## Computed band gap and volume per atom for a set of crystals of space group Fddd

We calculated the band gap and volume per atom of 8 crystals of space group Fddd with PBEsol in GPAW 26.7.0. The results are collected in the table below.

| crystal | band gap (eV) | volume per atom (Å³) |
|---|---|---|
| K2VAgSe4 | 0.94 | 27.509 |
| Cs2Pd3Se4 | 1.04 | 28.230 |
| VSi2 | 0.00 | 12.550 |
| HfSi2 | 0.00 | 15.815 |
| Na2Pd3Se4 | 0.39 | 21.942 |
| TiGe2 | 0.00 | 15.506 |
| K2VAgTe4 | 0.55 | 32.552 |
| Mg2Nb | 0.00 | 21.220 |

The table shows a tendency for the band gap to increase with the volume per atom. Some crystals do not fit this tendency. The tendency does not hold for K2VAgTe4 and K2VAgSe4. For K2VAgTe4, the volume per atom is 32.552 Å³ and the band gap is 0.55 eV. For K2VAgSe4, they are 27.509 Å³ and 0.94 eV. So K2VAgTe4 has the larger volume per atom but the smaller band gap. The largest volume per atom in the table belongs to K2VAgTe4 (32.552 Å³), and the smallest to VSi2 (12.550 Å³).